# Crystals that contain tantalum and their minimum direct gap, formation energy, mean nearest-neighbour distance and density

The minimum direct gap, formation energy, mean nearest-neighbour distance and density were calculated for 11 crystals that contain tantalum. The method is PBE. The program is Quantum ESPRESSO 7.5.

```
crystal,structure,minimum direct gap (eV),formation energy (eV/atom),mean nearest-neighbour distance (Å),density (g/cm³)
TaVSe5,Pmm2,0.2,-0.4106,2.3417,4.307
Li2TaVO6,P4/m,1.1,-2.3591,1.9865,5.316
ScTaPd2Si2,R3m,1.3,-0.5767,2.5596,7.604
TaVO5,P4/nmm,1.9,-2.6083,1.7461,5.471
Ta2Cd2O7,Fd-3m,2.4,-2.2411,2.0634,8.017
TaInPb2O6,P4/mmm,2.4,-1.7786,2.1724,9.434
TaAlO4,I4_1md,2.7,-2.8708,1.9213,7.092
ScTaPb2O6,Amm2,2.9,-2.3525,2.0554,8.626
Li2TaSbO6,R-3,3.3,-2.1486,1.9787,6.335
YTaO4,P2_1,3.5,-3.1768,2.0384,7.634
LaTaO4,Cmc2_1,3.6,-3.2315,2.0393,7.564
```

The formation energy and the mean nearest-neighbour distance tend to rise together. A higher formation energy mostly goes with a larger mean nearest-neighbour distance. Compare TaVO5 and LaTaO4. TaVO5 has a higher formation energy, -2.6083 eV/atom against -3.2315 eV/atom. Yet its mean nearest-neighbour distance is smaller, 1.7461 Å against 2.0393 Å. The largest value of the mean nearest-neighbour distance is 2.5596 Å, for ScTaPd2Si2. The smallest is 1.7461 Å, for TaVO5. These calculations do not show whether all of these crystals can be made. Some exist only on paper.